Crystals that contain zinc: calculated density, formation energy and effective hole mass

This table covers 7 crystals that contain zinc. The columns give density, formation energy and effective hole mass, calculated with LDA using the unnamed code.

```
crystal      structure  density (g/cm³)  formation energy (eV/atom)  hole mass (mₑ)
Zn2HgSeS2           Cm             6.16                       -0.62           0.190
Zn3BeCd4Se8         Pm             5.69                       -0.58           0.240
Zn6TeSe3S2        P3m1             5.31                       -0.66           0.259
MgZn3Be2Se6       P31m             4.86                       -0.79           0.362
Zn3BeCd4S8          Pm             4.64                       -0.78           0.442
Mg3Zn2CdSe6       P3m1             4.49                       -0.91           0.418
Mg4ZnCdSe6        P3m1             4.15                       -1.02           0.441
```

On the whole, the density drops as the effective hole mass rises. Zn3BeCd4S8 and Mg3Zn2CdSe6 go against the tendency. The effective hole mass is larger for Zn3BeCd4S8, at 0.442 mₑ against 0.418 mₑ. Its density is still higher, at 4.64 g/cm³ against 4.49 g/cm³.